For 8 oxygen interstitials in crystals that contain silicon, the table gives the defect formation energy and gap between filled and empty levels as calculated with PBE in Quantum ESPRESSO 7.5.

| crystal | crystal structure | defect | defect formation energy (eV) | gap between filled and empty levels (eV) |
|---|---|---|---|---|
| LiSiNO | Pca2_1 | O interstitial, cell of 33 atoms | 1.446 | 4.579 |
| Si5GeN8 | Pm | O interstitial, cell of 29 atoms | 1.630 | 3.767 |
| Sc2TiSiO7 | Cm | O interstitial, cell of 34 atoms | 1.063 | 3.654 |
| Al2SiO5 | Pnnm | O interstitial, cell of 33 atoms | 2.264 | 3.026 |
| SnSiO4 | P2_1 | O interstitial, cell of 25 atoms | 1.356 | 1.678 |
| Si4Sn | Cm | O interstitial, cell of 31 atoms | -2.899 | 0.551 |
| Si | P6_3/mmc | O interstitial, cell of 37 atoms | -2.477 | 0.427 |
| Si5PbC6 | P3m1 | O interstitial, cell of 37 atoms | 0.269 | 0.128 |

As a rule, where the gap between filled and empty levels is larger, the defect formation energy is higher too. Compare the O interstitial in LiSiNO with the O interstitial in Al2SiO5: the O interstitial in LiSiNO has the larger gap between filled and empty levels, 4.579 eV against 3.026 eV, while its defect formation energy of 1.446 eV is lower than the 2.264 eV of the O interstitial in Al2SiO5.

At the top of the range for gap between filled and empty levels stands the O interstitial in LiSiNO with 4.579 eV. At the bottom stands the O interstitial in Si5PbC6 with 0.128 eV. A mean gap between filled and empty levels of 3.234 eV holds for the 4 crystals that contain oxygen, against 1.218 eV for the remaining ones.